The band gaps given below for 11 crystals of space group I4_1/amd come from calculations with PBE in GPAW. All structures were relaxed with PBEsol before these calculations. The mean atomic mass listed in the table is taken from the formula rather than from the calculations.

```
crystal  band gap (eV)  mean atomic mass (u)
ScPO4             4.70                  23.3
NbBO4             2.78                  28.0
MgZnO2            1.97                  30.4
BSbO4             1.65                  32.8
CaZnO2            2.52                  34.4
RuO2              0.00                  44.4
LuPO4             6.12                  45.0
NbWSi4            0.00                  64.8
Sn2N              0.00                  83.8
AgBiSe2           0.00                 118.7
FePt              0.00                 125.5
```

- A similar mean atomic mass, 44.4 u for RuO2 and 45.0 u for LuPO4, does not mean a similar band gap here: the values are 0.00 eV and 6.12 eV.
- The mean atomic mass and the band gap broadly move in opposite directions: a higher mean atomic mass usually comes with a smaller band gap.
- LuPO4 and MgZnO2 run against this tendency. Although the mean atomic mass of LuPO4 is higher, 45.0 u as against 30.4 u, its band gap (6.12 eV) is larger than that of MgZnO2 (1.97 eV).
- For the 7 crystals that contain oxygen, the mean band gap comes to 2.82 eV, and for the rest it comes to 0.00 eV.

With PBE, calculated band gaps usually come out smaller than the measured values.